Calculated formation energy, mean nearest-neighbour distance and band gap of crystals that contain zirconium

Set out below are the formation energy, mean nearest-neighbour distance and band gap of 11 crystals that contain zirconium. Every value was calculated with the unnamed plane-wave code, using r2SCAN+D3(BJ)-ATM.

```
crystal        structure  formation energy (eV/atom)  mean nearest-neighbour distance (Å)  band gap (eV)
Zr2TiZn3N6          P31m                      -1.116                                2.007            2.0
Zr3HfO8               P1                      -3.777                                2.064            4.5
Zr4GeO10            Immm                      -3.156                                2.136            1.8
K2La2Zr3SnO12       I4mm                      -3.252                                2.202            3.7
NaLaZr2O6          Fm-3m                      -3.361                                2.226            3.1
Zr3Mo3C2N4         P-3m1                      -0.524                                2.240            0.0
BaSrZrHfO6        P4/nmm                      -3.642                                2.245            4.0
ZrNbCN            P4/mmm                      -1.241                                2.246            0.0
Zr4S5O3               Pm                      -2.392                                2.283            1.0
Zr4C3O              R-3m                      -1.562                                2.290            0.0
ZrTi2VSi4           Pmmm                      -0.473                                2.573            0.0
```

The mean nearest-neighbour distance ranges from 2.007 Å for Zr2TiZn3N6 to 2.573 Å for ZrTi2VSi4. In most cases, the crystal with the larger band gap of a given pair is the one with the smaller mean nearest-neighbour distance. Compare BaSrZrHfO6 with Zr4GeO10: the band gap is larger for BaSrZrHfO6 (4.0 eV, against 1.8 eV), whereas the mean nearest-neighbour distance is larger (2.245 Å, against 2.136 Å).